### Calculated effective electron mass and band gap for crystals that contain titanium

For 8 crystals that contain titanium, the table gives the effective electron mass and band gap as calculated with mBJ in VASP 6.6.1. Before these calculations, the structures had been relaxed with another method, PBE. The mean atomic mass is not a result of the calculations. It follows directly from the formula.

| crystal | electron mass (mₑ) | mean atomic mass (u) | band gap (eV) |
|---|---|---|---|
| CdTiO3 (R-3) | 2.8 | 41.7 | 4.17 |
| Sr3Ti2SnO9 (P-3m1) | 1.7 | 41.4 | 3.42 |
| TiGeO3 (Amm2) | 1.6 | 33.7 | 2.26 |
| KLaTi2O6 (Amm2) | 1.3 | 37.0 | 3.02 |
| TiSi2SnO8 (Pmmm) | 1.1 | 29.2 | 2.38 |
| BaSrTi2O6 (Amm2) | 1.0 | 41.7 | 3.03 |
| Sr2TiSnO6 (Fm-3m) | 0.5 | 43.8 | 3.56 |
| SrTiSnPbO6 (P4_2/mmc) | 0.4 | 55.7 | 3.34 |

On the whole, the band gap is larger where the mean atomic mass is higher. SrTiSnPbO6 goes against this tendency. Its mean atomic mass is higher than that of CdTiO3 (55.7 u against 41.7 u), yet its band gap, 3.34 eV, is smaller than the 4.17 eV of CdTiO3. Of all the crystals listed, CdTiO3 has the largest band gap (4.17 eV) and TiGeO3 the smallest (2.26 eV).